### Crystals of space group Fmm2 and their band gaps

Using GPAW 26.7.0 at the PBEsol level, we obtain the band gaps for 10 crystals of space group Fmm2. The table below summarizes them. A relaxation with r2SCAN precedes these calculations and fixes the crystal structures. We derive the mean atomic mass from the formula alone, not from the calculations.

```
crystal        band gap (eV)  mean atomic mass (u)
TiSi3O8                4.096                    22
Si3GeO8                5.147                    24
ZrSi3O8                4.971                    25
HfSi3O8                5.214                    33
Al8SbAs4PN2            0.387                    44
Si3Sn                  0.000                    51
In2CdSnAs2P2           0.000                    84
W3Si5Ge                0.000                    85
SiSn3                  0.000                    96
CdAg2SnTe2Se2          0.000                   108
```

The series TiSi3O8 4.096 eV, ZrSi3O8 4.971 eV, HfSi3O8 5.214 eV changes only one element, moving down its group, and the band gap grows at each step. As a rule, though not without exception, the crystals with the larger band gap show the lower mean atomic mass. Compare HfSi3O8 with TiSi3O8. The band gap of HfSi3O8 is larger (5.214 eV against 4.096 eV), while its mean atomic mass is higher (33 u against 22 u). If we separate the 4 crystals that contain oxygen from the rest, their mean band gap is 4.857 eV, against 0.065 eV for the remainder.